The effective electron mass, density and volume per atom of crystals of space group Cm that contain phosphorus

The table lists the effective electron mass, density and volume per atom of 8 crystals of space group Cm that contain phosphorus. The values were calculated with PBE in VASP.

| crystal | electron mass (mₑ) | density (g/cm³) | volume per atom (Å³) |
|---|---|---|---|
| Bi2Sb2PClO4 | 0.452 | 6.98 | 18.85 |
| Al2Ga2InP5 | 0.375 | 3.52 | 21.86 |
| GaInBP3 | 0.373 | 4.19 | 19.05 |
| Al6AsPN4 | 0.370 | 3.30 | 13.56 |
| Al2GaInP4 | 0.218 | 3.40 | 22.13 |
| AlGa5P6 | 0.185 | 3.73 | 20.85 |
| AlGa7SbP7 | 0.141 | 4.05 | 21.88 |
| Al2In3As2P3 | 0.072 | 4.23 | 25.14 |

The effective electron mass and the volume per atom tend to move in opposite directions. A larger effective electron mass usually goes with a smaller volume per atom. Al2Ga2InP5 and Al6AsPN4 are an exception. Al2Ga2InP5 has the larger effective electron mass (0.375 mₑ against 0.370 mₑ). Yet its volume per atom is larger, at 21.86 Å³ against 13.56 Å³. The effective electron mass of Bi2Sb2PClO4 is 0.452 mₑ. This is the largest value in the table. The effective electron mass of Al2In3As2P3 is the smallest, at 0.072 mₑ. GaInBP3 and Al6AsPN4 have nearly the same effective electron mass, 0.373 mₑ and 0.370 mₑ. Their volume per atom differs clearly, at 19.05 Å³ and 13.56 Å³.